Listed here are the distance to the site's neighbours, change in volume per atom and density of states near the Fermi level of 7 zinc-doped crystals. Each value was computed with r2SCAN in the unnamed plane-wave code.

```
crystal      crystal structure                      defect  mean distance to neighbours (Å)  change in volume (%)  DOS within 0.4 eV of the Fermi level (states/eV per atom)
YPt2Ge2                   Cmme  Zn-doped, cell of 30 atoms                            2.553                 -0.15                                                       0.42
Cu3Pt               Cu3Au type  Zn-doped, cell of 32 atoms                            2.579                 -0.55                                                       0.32
Ni2Pt2SiGe3                 Pm  Zn-doped, cell of 32 atoms                            2.633                 -0.05                                                       0.33
Al3Co                   P4/mmm  Zn-doped, cell of 32 atoms                            2.611                  1.13                                                       0.43
Ga5Pd                   I4/mcm  Zn-doped, cell of 24 atoms                            2.511                 -0.67                                                       0.23
Ag                    P6_3/mmc  Zn-doped, cell of 36 atoms                            2.871                 -0.49                                                       0.24
Ti2GaN                P6_3/mmc  Zn-doped, cell of 32 atoms                            2.886                  0.09                                                       0.41
```

The density of states near the Fermi level and the change in volume per atom tend to go together. A higher density of states near the Fermi level usually comes with a larger change in volume per atom. An exception is Zn-doped YPt2Ge2. It has a higher density of states near the Fermi level than Zn-doped Ni2Pt2SiGe3 (0.42 states/eV per atom and 0.33 states/eV per atom), yet a smaller change in volume per atom (-0.15 % and -0.05 %).